Distance to the site's neighbours and change in volume per atom across a set of point defects in crystals that contain yttrium

In MACE, with MACE-MPA-0, the distance to the site's neighbours and change in volume per atom were calculated for 12 point defects in crystals that contain yttrium, and the table reports the results.

```
crystal,crystal structure,defect,mean distance to neighbours (Å),change in volume (%)
Th3Y,Cu3Au type,"La-doped, cell of 32 atoms",3.6084,0.4
GdYPt2Bi2,R3m,"Lu-doped, cell of 24 atoms",2.8627,-0.6
YAgAu4,F-43m,"In-doped, cell of 24 atoms",2.7592,1.0
YTiSi,P4/nmm,25% V,2.7220,-1.8
YNbB4,Pmmm,"Ta-doped, cell of 24 atoms",2.5196,-0.3
Y2TeO2,I4/mmm,10% Pb,2.4602,3.2
YSc4N5,C2/m,6.67% C,2.3503,1.0
Y3Sc4N7,R3m,11.1% Hf,2.2600,-1.3
YAlN2,P3m1,5.56% C,2.2279,0.9
YAl4N5,C2/m,"Zr-doped, cell of 60 atoms",2.2097,2.1
LaYO3,P3m1,25% Zr,2.0474,-0.9
Y2CBrN3,Cmmm,16.7% O,1.2469,1.3
```

The largest distance to the site's neighbours in the table belongs to La-doped Th3Y (3.6084 Å), the smallest to Y2CBrN3 with 16.7% O (1.2469 Å). In this table, the change in volume per atom and the distance to the site's neighbours show no clear relation. Of the entries, 5 contain nitrogen, and their mean distance to the site's neighbours is 2.0590 Å, compared with 2.7114 Å for the remaining crystals.